# Computed maximum shift of a host atom and outward shift of the neighbours of point defects in crystals that contain oxygen

For 8 point defects in crystals that contain oxygen, CHGNet 0.3.0+D3(BJ) calculations in the chgnet package yield the maximum shift of a host atom and outward shift of the neighbours shown in the table.

\begin{tabular}{lrrrr}
\hline
crystal & crystal structure & defect & max. shift of a host atom (Å) & mean outward shift of neighbours (Å) \\
\hline
LiCo3O6 & C2/m & Co vacancy (site 1 of 2), cell of 29 atoms & 1.596 & 0.129 \\
ZnSiO3 & R32 & Si vacancy, cell of 39 atoms & 0.297 & 0.201 \\
LiTaO3 & Cmcm & Li vacancy, cell of 29 atoms & 0.244 & 0.143 \\
NaCoO2 & R-3m & Co vacancy, cell of 27 atoms & 0.230 & 0.210 \\
ZrHfSi2O8 & I-4m2 & Zr vacancy, cell of 47 atoms & 0.202 & 0.097 \\
SrTiO3 & P4/mmm & O vacancy (site 1 of 2), +1.5\% biaxial strain in the (001) plane, cell of 29 atoms & 0.185 & 0.071 \\
AlInCdO4 & Imma & Cd vacancy, cell of 27 atoms & 0.140 & 0.053 \\
NaCrO2 & R-3m & Na vacancy, cell of 27 atoms & 0.091 & 0.042 \\
\hline
\end{tabular}

The Co vacancy in LiCo3O6 tops the table in maximum shift of a host atom with 1.596 Å. The Na vacancy in NaCrO2 sits at the bottom with 0.091 Å. Crystals with a larger maximum shift of a host atom mostly have a larger outward shift of the neighbours as well. One exception is the Co vacancy in LiCo3O6 compared with the Co vacancy in NaCoO2. Its maximum shift of a host atom is larger (1.596 Å against 0.230 Å), while its outward shift of the neighbours is smaller (0.129 Å against 0.210 Å).